Using the unnamed code with PBEsol, the distance to the site's neighbours and change in volume per atom of 17 point defects in crystals that contain silver were calculated, and they are listed in the following table.

| crystal | crystal structure | defect | mean distance to neighbours (Å) | change in volume (%) |
|---|---|---|---|---|
| In4Ag3 | Amm2 | 6.25% Cd | 3.057 | −0.6 |
| LiAg2Sn | Heusler | Hf-doped, cell of 32 atoms | 2.802 | 0.5 |
| BaAgBi | P6_3/mmc | K-doped, cell of 24 atoms | 3.667 | 0.5 |
| CdCuAgSnSe4 | I-4 | S-doped, cell of 40 atoms | 2.438 | −0.7 |
| TiAg | P4/nmm | Cd-doped, cell of 32 atoms | 2.908 | 0.5 |
| Ag5PS4Cl2 | Amm2 | Sb-doped, cell of 36 atoms | 2.474 | 2.7 |
| CdAg2SnSe2S2 | Fmm2 | Br-doped, cell of 32 atoms | 2.862 | 2.2 |
| Ag3AsS4 | Pmn2_1 | 12.5% Bi | 2.516 | 1.2 |
| AlAgO2 | R-3m | Zn-doped, cell of 28 atoms | 2.062 | 1.3 |
| Nb2Ag2N3F3 | C2 | 25% Co | 2.090 | 0.6 |
| Mg2InAgS4 | I-42m | Bi-doped, cell of 40 atoms | 2.736 | 2.3 |
| CdAg5Sn2 | Pmm2 | Mg-doped, cell of 32 atoms | 2.989 | −0.4 |
| Ga2Ag2Te3S | C2 | P-doped, cell of 32 atoms | 2.381 | −2.5 |
| VAg3O4 | C2/c | N-doped, cell of 32 atoms | 1.772 | −0.8 |
| YMgAg | P-62m | Au-doped, cell of 27 atoms | 2.986 | −0.4 |
| Ag | fcc | Rh-doped, cell of 27 atoms | 2.837 | −0.8 |
| Ga2CuAgTe2Se2 | C2 | 10% Zn | 2.521 | −0.4 |

K-doped BaAgBi has the largest distance to the site's neighbours in the table, 3.667 Å, and N-doped VAg3O4 has the smallest, 1.772 Å. In this table, the change in volume per atom and the distance to the site's neighbours show no clear relation.